For this exercise, the band gap, volume per atom and effective electron mass of 6 crystals that contain oxygen were calculated with RPBE+U, using the unnamed code, and collected in the table below. The column for mean atomic mass did not come from the calculations. It was worked out from the formula.

\begin{tabular}{lrrrr}
\hline
crystal & band gap (eV) & volume per atom (Å³) & mean atomic mass (u) & electron mass (mₑ) \\
\hline
HfTiZn2O6 (C2/m) & 2.7 & 13.16 & 45 & 1.6 \\
SiGeO4 (Cmmm) & 2.5 & 9.07 & 27 & 0.3 \\
TiZn2SnO6 (C2/m) & 2.3 & 13.02 & 39 & 0.4 \\
HfSiO4 (Cmmm) & 1.9 & 10.63 & 45 & 0.5 \\
SnSiO4 (Cmmm) & 1.7 & 10.42 & 35 & 0.2 \\
TiSiO4 (Cmmm) & 1.6 & 9.61 & 23 & 0.9 \\
\hline
\end{tabular}

The table showed a tendency for the volume per atom to be larger in crystals whose mean atomic mass was higher. Comparing SiGeO4 with TiSiO4 gave a counterexample. The mean atomic mass of SiGeO4, 27 u, was higher than that of TiSiO4, 23 u, whereas its volume per atom, 9.07 Å³, was smaller than the 9.61 Å³ found for TiSiO4.